**Results for crystals of space group P2/m that contain chlorine: lattice parameter a and lattice parameter b**

This table covers 12 crystals of space group P2/m that contain chlorine. For each of them it gives the lattice parameter a and lattice parameter b. The values come from PBE+D3(BJ) calculations run in GPAW 26.7.0.

| crystal | a (Å) | b (Å) |
|---|---|---|
| ScCuCl4 | 5.82 | 3.6281 |
| NbAlAs2Cl2 | 6.07 | 3.0089 |
| Ga2Te2ICl | 5.97 | 4.1178 |
| GaCuCl4 | 5.72 | 3.5457 |
| ZrTiN2Cl2 | 6.03 | 3.4895 |
| YScCl2 | 6.07 | 3.5835 |
| YCuCl4 | 5.93 | 3.8269 |
| AlCuCl4 | 5.74 | 3.4651 |
| MgZnCl4 | 5.81 | 3.5815 |
| CaMgCl4 | 6.15 | 3.8403 |
| NbAlBi2Cl2 | 6.58 | 3.1562 |
| CaMgCd2Cl8 | 6.64 | 3.8430 |

The lattice parameters a and the lattice parameters b of these crystals appear unrelated. The 4 crystals that contain copper have a mean lattice parameter a of 5.80 Å. The others have a mean of 6.17 Å. The lattice parameter a ranges from 5.72 Å for GaCuCl4 to 6.64 Å for CaMgCd2Cl8.

These calculations do not show whether every crystal here can be made. Some of them exist only on paper.